A look at maximum shift of a host atom, outward shift of the neighbours and density of states near the Fermi level across point defects in crystals that contain oxygen

Here are 9 point defects in crystals that contain oxygen, and for each one we've got the maximum shift of a host atom, outward shift of the neighbours and density of states near the Fermi level, computed with r2SCAN using VASP 6.6.1.

\begin{tabular}{lrrrrr}
\hline
crystal & crystal structure & defect & max. shift of a host atom (Å) & mean outward shift of neighbours (Å) & DOS within 0.4 eV of the Fermi level (states/eV per atom) \\
\hline
NbPbO3 & cubic perovskite & Nb vacancy, cell of 39 atoms & 0.330 & 0.09 & 0.3 \\
TaWO4 & P-42\_1m & W vacancy, cell of 23 atoms & 0.282 & 0.18 & 0.3 \\
SrPd3O4 & Pm-3n & Sr-on-Pd antisite, cell of 32 atoms & 0.237 & 0.24 & 0.2 \\
Ba2LiOsO6 & Fm-3m & Li-on-Os antisite, cell of 40 atoms & 0.217 & 0.17 & 0.4 \\
IrO2 & P4\_2/mnm & Ir vacancy, cell of 23 atoms & 0.140 & 0.10 & 0.5 \\
Re3MoO12 & P4/mmm & O vacancy (site 5 of 5), cell of 31 atoms & 0.098 & 0.10 & 0.3 \\
ZrTiNO & R3m & Ti-on-Zr antisite, cell of 28 atoms & 0.085 & -0.07 & 0.4 \\
ReW2O9 & Cmmm & Re-on-W antisite, cell of 24 atoms & 0.033 & -0.02 & 0.2 \\
IrWO6 & P4/mmm & W-on-Ir antisite, cell of 32 atoms & 0.026 & 0.00 & 0.4 \\
\hline
\end{tabular}

There's a general trend here: the larger the maximum shift of a host atom, the larger the outward shift of the neighbours, more or less. One exception is the Nb vacancy in NbPbO3 against the Li-on-Os antisite in Ba2LiOsO6: the Nb vacancy in NbPbO3 has the larger maximum shift of a host atom (0.330 Å versus 0.217 Å), but its outward shift of the neighbours is smaller, 0.09 Å versus 0.17 Å. There's a further exception with the W-on-Ir antisite in IrWO6 and the Ti-on-Zr antisite in ZrTiNO. The maximum shift of a host atom of the Ti-on-Zr antisite in ZrTiNO (0.085 Å) is larger than that of the W-on-Ir antisite in IrWO6 (0.026 Å), and yet the outward shift of the neighbours of the Ti-on-Zr antisite in ZrTiNO, -0.07 Å, is smaller than that of the W-on-Ir antisite in IrWO6, 0.00 Å.